Computed maximum shift of a host atom, defect formation energy and outward shift of the neighbours of point defects in crystals that contain indium

For 16 point defects in crystals that contain indium we compute the maximum shift of a host atom, defect formation energy and outward shift of the neighbours with MACE-MPA-0 in MACE 0.3.16. The table gives the values.

```
crystal	crystal structure	defect	max. shift of a host atom (Å)	defect formation energy (eV)	mean outward shift of neighbours (Å)
In2Ag9Au	P4/mmm	Au-on-In antisite, cell of 24 atoms	0.038	0.01	-0.02
ScInN2	P4/mmm	In-on-Sc antisite, cell of 32 atoms	0.047	4.32	0.04
In2Pt	antifluorite	In vacancy, cell of 23 atoms	0.128	1.81	0.09
GaInO3	P6_3/mmc	Ga-on-In antisite, cell of 30 atoms	0.133	-0.21	-0.13
Sc4InN5	R-3m	N vacancy (site 2 of 3), cell of 29 atoms	0.141	3.64	0.13
AlGaIn2O6	Cm	Ga-on-In antisite (site 1 of 2), cell of 30 atoms	0.160	-0.35	-0.12
GaIn4As2P3	R3m	In-on-P antisite (site 1 of 3), cell of 30 atoms	0.163	1.05	0.15
AlInS3	R-3	In vacancy, cell of 29 atoms	0.178	3.63	-0.01
InNi3Bi	P-6m2	In vacancy, cell of 29 atoms	0.211	2.50	0.07
Ga3InCd2O8	R-3m	Cd-on-Ga antisite, cell of 28 atoms	0.246	3.43	0.20
GaInP2	R-3m	P vacancy, cell of 27 atoms	0.258	-0.21	0.21
InCuO2	R-3m	In vacancy, cell of 27 atoms	0.271	4.36	0.27
Al3In2Sb5	R3m	Al vacancy (site 3 of 3), cell of 29 atoms	0.392	1.44	-0.23
GaInAs2	P3m1	In vacancy (site 3 of 3), cell of 35 atoms	0.449	2.35	-0.38
Sc2GaInO6	P-3m1	O vacancy (next to 3 Ga and 1 Sc), cell of 29 atoms	0.557	3.89	0.31
AlInSbAs	Pmm2	Sb vacancy, cell of 31 atoms	0.657	2.00	-0.57
```

The largest value of the maximum shift of a host atom belongs to the Sb vacancy in AlInSbAs (0.657 Å) and the smallest to the Au-on-In antisite in In2Ag9Au (0.038 Å). We find no clear connection between the defect formation energy and the maximum shift of a host atom here. For the 3 crystals that contain arsenic, the mean maximum shift of a host atom is 0.423 Å, compared with 0.212 Å for the rest. The defect energies refer to neutral defects, with atoms exchanged with the pure elements.